# Calculated outward shift of the neighbours, defect formation energy and maximum shift of a host atom for point defects in crystals that contain phosphorus

Here we turn to 10 point defects in crystals that contain phosphorus. Their outward shift of the neighbours, defect formation energy and maximum shift of a host atom, as calculated with PET-OMat-S+D3(BJ) in UPET, are listed in the table that follows.

| crystal | crystal structure | defect | mean outward shift of neighbours (Å) | defect formation energy (eV) | max. shift of a host atom (Å) |
|---|---|---|---|---|---|
| Al2GaP3 | Cm | Ga vacancy (site 2 of 2), cell of 23 atoms | 0.23 | 3.6 | 0.84 |
| Sr3GaP3 | Cmce | Sr vacancy (7-fold site), cell of 27 atoms | -0.10 | 4.4 | 0.98 |
| Al3Ga2As2P3 | Cm | P-on-Ga antisite (next to 3 As and 1 P), cell of 30 atoms | 0.02 | 2.4 | 0.03 |
| AlBPN | P-6m2 | B-on-P antisite, cell of 36 atoms | -0.15 | 1.6 | 0.15 |
| BP | I-4m2 | P-on-B antisite, +1.6% biaxial strain in the (001) plane, cell of 32 atoms | 0.20 | 1.4 | 0.20 |
| AlIn5As5P | Cm | P-on-As antisite (site 2 of 5), cell of 24 atoms | -0.06 | -0.1 | 0.08 |
| Ga2InAsP2 | Cm | In vacancy, cell of 35 atoms | -0.32 | 3.6 | 0.35 |
| ZnGeP2 | I-42d | Ge-on-P antisite, cell of 32 atoms | 0.06 | 1.3 | 0.15 |
| InCuSn2P4 | I-4 | Sn-on-Cu antisite, cell of 32 atoms | 0.26 | 2.0 | 0.26 |
| LiHgP | R3m | Hg vacancy, +3% biaxial strain in the (111) plane, cell of 23 atoms | 0.00 | 1.7 | 0.43 |

On the whole, crystals with a higher defect formation energy also tend to have a larger maximum shift of a host atom, although the trend is not without exceptions. Looking closely, the P-on-Ga antisite in Al3Ga2As2P3 and the P-on-B antisite in BP do not fit the pattern. The defect formation energy is 2.4 eV for the P-on-Ga antisite in Al3Ga2As2P3 and 1.4 eV for the P-on-B antisite in BP, while the maximum shift of a host atom is 0.03 Å for the P-on-Ga antisite in Al3Ga2As2P3 and 0.20 Å for the P-on-B antisite in BP, so the maximum shift of a host atom of the P-on-Ga antisite in Al3Ga2As2P3 is smaller. Splitting the table into the 4 crystals that contain gallium and those that do not, we find mean values of the defect formation energy of 3.5 eV and 1.3 eV respectively. The defect energies are for neutral defects, with atoms exchanged with the pure elements.